Maximum zone-centre phonon frequency without LO shift and mean nearest-neighbour distance for crystals that contain nitrogen

For 19 crystals that contain nitrogen I ran r2SCAN+D3(BJ)-ATM calculations in the unnamed plane-wave code. The table gives the resulting maximum zone-centre phonon frequency without LO shift and mean nearest-neighbour distance. Some of these crystals exist only on paper. Whether all of them can be made is not something these calculations show.

<table>
<tr><th>crystal</th><th>structure</th><th>max. phonon at Γ, no LO shift (cm⁻¹)</th><th>mean nearest-neighbour distance (Å)</th></tr>
<tr><td>Ca2H3NO6</td><td>P-62m</td><td>3837.1</td><td>1.3106</td></tr>
<tr><td>CdCN2</td><td>R-3m</td><td>2049.2</td><td>1.5114</td></tr>
<tr><td>BN</td><td>zinc blende</td><td>1049.0</td><td>1.5608</td></tr>
<tr><td>Ge3Sn3N8</td><td>Imm2</td><td>847.6</td><td>1.9884</td></tr>
<tr><td>Al3InN4</td><td>P3m1</td><td>840.0</td><td>1.9060</td></tr>
<tr><td>Al2Ga3InN6</td><td>P-4m2</td><td>798.3</td><td>1.9375</td></tr>
<tr><td>ScBN2</td><td>R-3m</td><td>760.1</td><td>1.9764</td></tr>
<tr><td>AlN</td><td>wurtzite</td><td>744.6</td><td>1.8837</td></tr>
<tr><td>ScAlN2</td><td>R-3m</td><td>708.3</td><td>2.1091</td></tr>
<tr><td>GaN</td><td>wurtzite</td><td>702.4</td><td>1.9415</td></tr>
<tr><td>Sc4AlN5</td><td>C2/m</td><td>677.5</td><td>2.1709</td></tr>
<tr><td>Al2PN</td><td>R3m</td><td>664.3</td><td>2.0217</td></tr>
<tr><td>Sc3InN4</td><td>Pmm2</td><td>616.2</td><td>2.1340</td></tr>
<tr><td>ScIn5N6</td><td>P31m</td><td>598.5</td><td>2.1307</td></tr>
<tr><td>ScInN2</td><td>P3m1</td><td>575.7</td><td>2.1135</td></tr>
<tr><td>Al2InP2N</td><td>P3m1</td><td>548.1</td><td>2.2474</td></tr>
<tr><td>TiN</td><td>rock salt</td><td>530.3</td><td>2.1113</td></tr>
<tr><td>La4S3N2</td><td>Pnnm</td><td>513.1</td><td>2.5577</td></tr>
<tr><td>La4Se3N2</td><td>Pnnm</td><td>510.0</td><td>2.6101</td></tr>
</table>

Crystals with a higher maximum zone-centre phonon frequency without LO shift mostly have a smaller mean nearest-neighbour distance. Compare Ge3Sn3N8 and AlN. The maximum zone-centre phonon frequency without LO shift of Ge3Sn3N8 is higher (847.6 cm⁻¹ against 744.6 cm⁻¹), but its mean nearest-neighbour distance, 1.9884 Å, is larger than that of AlN, 1.8837 Å. Of all entries, La4Se3N2 has the largest mean nearest-neighbour distance (2.6101 Å) and Ca2H3NO6 the smallest (1.3106 Å).